For 17 point defects in crystals that contain silicon, the following table gives the change in volume per atom and distance to the site's neighbours. These values come from calculations with SevenNet-l3i5, carried out in SevenNet.

| crystal | crystal structure | defect | change in volume (%) | mean distance to neighbours (Å) |
|---|---|---|---|---|
| CoSi | P2_13 | 6.25% Be | -0.7 | 2.5324 |
| Si | diamond | Ge-doped, cell of 32 atoms | 0.5 | 2.4133 |
| NiRuSi4 | Cmmm | Ir-doped, +3% biaxial strain in the (110) plane, cell of 24 atoms | 0.1 | 2.4972 |
| TiSi2 | Fddd | Mn-doped, −3% biaxial strain in the (010) plane, cell of 36 atoms | -0.5 | 2.6066 |
| Si9Ge | I-4m2 | 11.1% Ga | 3.0 | 2.4578 |
| Si3Ge3N8 | C2 | Sb-doped, cell of 28 atoms | 3.2 | 2.0698 |
| SiGeO4 | Cmmm | 25% Ga, −2.25% biaxial strain in the (001) plane | 0.8 | 1.9254 |
| CaAl2Si2 | P-3m1 | 25% Ga | 2.0 | 2.5945 |
| Si5GeN8 | Pm | 12.5% O | 2.5 | 1.9412 |
| Si2GeSn3N8 | Pm | 12.5% C | 1.9 | 2.0263 |
| TiSi2O6 | C222 | Ta-doped, cell of 36 atoms | 1.2 | 1.8645 |
| Si2GeN4 | R3m | Se-doped, cell of 28 atoms | 7.2 | 2.3072 |
| TiSiGe2N4O2 | P1 | 25% C | 2.3 | 1.8830 |
| SiC | R3m | 12.5% Al | 1.7 | 1.9996 |
| Si5SnC6 | P3m1 | B-doped, cell of 48 atoms | -1.1 | 1.8332 |
| Si3GeC2 | Imm2 | 10% B | 0.3 | 2.0004 |
| ZrPtSi | Pnma | 25% Ti | -2.3 | 3.0265 |

Of all the crystals in the table, ZrPtSi with 25% Ti has the largest distance to the site's neighbours, at 3.0265 Å, whereas B-doped Si5SnC6 has the smallest distance to the site's neighbours, at 1.8332 Å. The distance to the site's neighbours does not appear to follow the change in volume per atom in any clear way for these crystals.